# Calculated mean nearest-neighbour distance, density of states at the Fermi level and formation energy for crystals that contain arsenic

The mean nearest-neighbour distance, density of states at the Fermi level and formation energy of 15 crystals that contain arsenic are tabulated below. I obtained them from calculations with r2SCAN, carried out in the unnamed code. The mean atomic mass in the table is not a calculated result. It follows directly from the chemical formula.

```
crystal,structure,mean atomic mass (u),mean nearest-neighbour distance (Å),DOS at the Fermi level (states/eV per atom),formation energy (eV/atom)
Hg6As3P,R-3m,145.93,2.7085,0.43,0.361
TlBAsP,R3m,80.27,2.1598,0.08,0.307
ZnAlCuAs2,Pmmm,61.15,2.5339,0.44,0.135
In2BSb2As,Imm2,93.15,2.4086,0.06,0.102
GaAs,NiAs type,72.32,2.6740,0.37,-0.004
Cu6PtAs,Fm-3m,81.41,2.6154,0.35,-0.040
Zn6As3P,R-3m,64.80,2.4756,0.14,-0.049
Al2GaBSbAs5,R3m,63.09,2.3729,0.26,-0.104
InNi2As,Pmn2_1,76.78,2.4110,0.34,-0.254
NbAsSe4,Cmmm,80.62,2.5818,0.26,-0.309
BaFe2As2,I4/mmm,79.77,2.5173,0.59,-0.435
BaCu2As2,I4/mmm,82.85,2.6405,0.48,-0.620
SrNiCuAs2,I-4m2,71.94,2.5721,0.42,-0.658
CoAsO3,P4mm,36.37,1.8888,0.03,-0.784
BaRu2As2,I4/mmm,97.86,2.6310,0.34,-0.820
```

Density of states at the Fermi level and mean nearest-neighbour distance broadly move together. Most crystals with a higher density of states at the Fermi level also have a larger mean nearest-neighbour distance. I find that BaFe2As2 and GaAs break the tendency. BaFe2As2 has the higher density of states at the Fermi level (0.59 states/eV per atom to 0.37 states/eV per atom), while its mean nearest-neighbour distance, 2.5173 Å, is smaller than that of GaAs, 2.6740 Å. A further counterexample is ZnAlCuAs2 compared with BaRu2As2. The density of states at the Fermi level of ZnAlCuAs2 is higher (0.44 states/eV per atom vs. 0.34 states/eV per atom), while its mean nearest-neighbour distance of 2.5339 Å is smaller than the 2.6310 Å I computed for BaRu2As2. Averaged over the 3 crystals that contain boron, the density of states at the Fermi level is 0.13 states/eV per atom, against 0.35 states/eV per atom for the rest. BaFe2As2 has the highest density of states at the Fermi level in the table, at 0.59 states/eV per atom, and CoAsO3 the lowest density of states at the Fermi level, at 0.03 states/eV per atom.